### Calculated change in volume per atom, distance to the site's neighbours and substitution energy of fluorine-doped crystals that contain oxygen

The following table gives the change in volume per atom, distance to the site's neighbours and substitution energy of 6 fluorine-doped crystals that contain oxygen, as calculated in VASP 6.6.1 with PBEsol.

| crystal | crystal structure | defect | change in volume (%) | mean distance to neighbours (Å) | substitution energy (eV) |
|---|---|---|---|---|---|
| TiSi3O8 | Immm | F-doped, cell of 36 atoms | 0.584 | 1.9887 | 0.515 |
| ReO3 | ReO3 type | F-doped, cell of 32 atoms | 0.610 | 1.9923 | -0.464 |
| NaNO2 | Imm2 | F-doped, cell of 32 atoms | 0.633 | 1.8908 | -0.089 |
| La2O3 | C2/m | F-doped, −1% biaxial strain in the (11-20) plane, cell of 30 atoms | 0.741 | 2.7892 | 0.695 |
| IrO2 | P4_2/mnm | F-doped, cell of 24 atoms | 1.081 | 2.0754 | 0.569 |
| SiO2 | rutile | F-doped, cell of 24 atoms | 4.512 | 1.9692 | 4.553 |

The substitution energy does not follow the distance to the site's neighbours in any clear way across this set. Two crystals with nearly equal distance to the site's neighbours are F-doped ReO3 (1.9923 Å) and F-doped SiO2 (1.9692 Å). Their substitution energy still differs clearly: -0.464 eV for F-doped ReO3, 4.553 eV for F-doped SiO2.

For these defects, which are neutral, the energies are based on exchanging atoms with the pure elements.